We calculate the Fermi velocities of 11 crystals that contain nitrogen with LDA, using Quantum ESPRESSO 7.5, and collect the results in the table below. Before these calculations, another method, PBEsol, relaxed the structures. The formula alone fixes the mean atomic mass, so this column does not come from the calculations.

| crystal | mean atomic mass (u) | mean Fermi velocity (×10⁵ m/s) |
|---|---|---|
| ZrN (NiAs type) | 53 | 4.59 |
| MoN (NiAs type) | 55 | 6.97 |
| TaAlN2 (P3m1) | 59 | 3.18 |
| TaGaN2 (P3m1) | 70 | 3.93 |
| ZrHfCN (R3m) | 74 | 8.51 |
| TaNbCN (P3m1) | 75 | 3.76 |
| TaNbCN (R3m) | 75 | 7.74 |
| RuWN2 (R-3m) | 78 | 5.47 |
| In2AsN (P-4m2) | 80 | 2.93 |
| HfN (NiAs type) | 96 | 4.93 |
| TaN (rock salt) | 97 | 9.66 |

The mean atomic mass and the Fermi velocity show no clear relation in this table. ZrHfCN (74 u) and TaNbCN (P3m1) (75 u) hardly differ in mean atomic mass. Their Fermi velocity values, 8.51 ×10⁵ m/s and 3.76 ×10⁵ m/s, differ clearly. TaN has the highest Fermi velocity in the table, 9.66 ×10⁵ m/s, and In2AsN has the lowest, 2.93 ×10⁵ m/s.